The table below lists the maximum atomic spin moments of 16 crystals that contain manganese, as calculated with PBE in Quantum ESPRESSO 7.5. The mean atomic mass needs no calculation of this kind, since it follows from the formula alone.

```
crystal       structure  max. spin moment of an atom (μB)  mean atomic mass (u)
MnTe2              Pa-3                               3.5                 103.4
MnSbSe2I           C2/m                               4.3                  92.3
MnIrSi             Pnma                               3.4                  91.7
MnIn2Co          P4/mmm                               3.3                  85.9
LaMnSbO          P4/nmm                               3.5                  82.9
YMnAs2           P4/nmm                               1.9                  73.4
SrMn2As2          P-3m1                               3.6                  69.5
MgMnSe2             R3m                               4.2                  59.3
MnMoN            I4_1md                               2.1                  55.0
VMnFe2Co2Si2      P-4m2                               2.8                  49.0
Mn6AlGaC2         Fm-3m                               1.2                  45.0
KMnP             P4/nmm                               1.7                  41.7
MnAs2O6           P-31m                               4.3                  33.4
CaMnO2             C2/m                               4.2                  31.8
K2MgMnF6           C2/m                               4.2                  27.1
MnSiO4             Cmmm                               2.3                  24.5
```

In this table, mean atomic mass and maximum atomic spin moment show no clear relation to each other.